The table below lists the lattice parameter a and lattice parameter b of 7 crystals of space group Immm that contain nitrogen, as calculated with AM05 in SIESTA. It should be kept in mind that the mean atomic mass follows from the formula alone and is not a computed result.

```
crystal     a (Å)  mean atomic mass (u)  b (Å)
Ti2MoN3      2.96                  39.0   4.23
ZrTi2V2N5    3.00                  35.9   4.27
Ti2WN3       2.97                  53.6   4.23
Ti2TaN3      3.01                  53.1   4.27
Ti2NbN3      3.01                  38.4   4.27
ZrTi4N5      3.03                  35.3   4.30
ZrTi2Ta2N5   3.07                  61.9   4.36
```

A larger lattice parameter b is generally accompanied by a larger lattice parameter a in this table.